## Minimum optical phonon frequency and elastic constant C33 of crystals that contain barium

The table gives calculated values for 13 crystals that contain barium. It shows the minimum optical phonon frequency and elastic constant C33. We used SevenNet-0+D3(BJ) in SevenNet for all of them.

| crystal | min. optical phonon at Γ (cm⁻¹) | C33 (GPa) |
|---|---|---|
| Ba3ZrHf2O9 (P-3m1) | 84.64 | 283.8 |
| Ba2HfPbO6 (P4/mmm) | 73.80 | 265.1 |
| Ba3ZrSn2O9 (P-3m1) | 92.24 | 258.8 |
| BaSr2MgGe2O8 (P-3m1) | -92.99 | 245.3 |
| Ba2TiPbO6 (P4/mmm) | -307.27 | 233.5 |
| Ba3ZrPb2O9 (P-3m1) | -80.61 | 193.5 |
| BaTaNO2 (P4mm) | 116.29 | 169.2 |
| K2BaMgP2O8 (P-3m1) | 60.79 | 147.5 |
| Rb2BaMgP2O8 (P-3m1) | 17.99 | 139.8 |
| BaMgAg2P2O8 (P-3m1) | -129.52 | 130.7 |
| Ba2AgSbO6 (I4/m) | 91.13 | 120.7 |
| BaLiGaF6 (P-31c) | 59.42 | 79.4 |
| BaZrI2O2 (P4mm) | 43.63 | 29.7 |

The minimum optical phonon frequency is highest for BaTaNO2, at 116.29 cm⁻¹. It is lowest for Ba2TiPbO6, at -307.27 cm⁻¹. In this table, the minimum optical phonon frequency and the elastic constant C33 do not seem to be related. A similar minimum optical phonon frequency does not mean a similar elastic constant C33. Ba3ZrSn2O9 and Ba2AgSbO6 have 92.24 cm⁻¹ and 91.13 cm⁻¹ for minimum optical phonon frequency. For elastic constant C33 they have 258.8 GPa and 120.7 GPa. The mean minimum optical phonon frequency is -104.69 cm⁻¹ for the 3 crystals that contain lead. It is 34.36 cm⁻¹ for the other crystals. A negative value in this table marks an imaginary phonon frequency. If one appears, the structure is not stable in this form.